Calculated minimum direct gaps for 9 crystals that contain cadmium follow. Method: PBE, program: VASP 6.6.1. These calculations start from structures relaxed with r2SCAN. Mean atomic mass is not a calculated result. It follows from the formula.

```
crystal	structure	mean atomic mass (u)	minimum direct gap (eV)
CdHClO	P6_3mc	41.2	2.53
MgCd2S3	Cmc2_1	57.6	1.82
CdZnS2	R3m	60.5	1.34
MgCd2Se3	Cmc2_1	81.0	1.22
MgCdSnO3	Pmm2	50.6	0.92
CaCd2P2	P-3m1	65.4	0.87
ZnCd5Se3S3	P3m1	80.0	0.68
CdSe	wurtzite	95.7	0.60
Cd4Te3Se	I-42m	113.9	0.59
```

Crystals with a larger minimum direct gap mostly have a lower mean atomic mass. Compare CdZnS2 and MgCdSnO3: minimum direct gap is 1.34 eV and 0.92 eV, mean atomic mass is 60.5 u and 50.6 u. So CdZnS2 has the larger minimum direct gap but the higher mean atomic mass.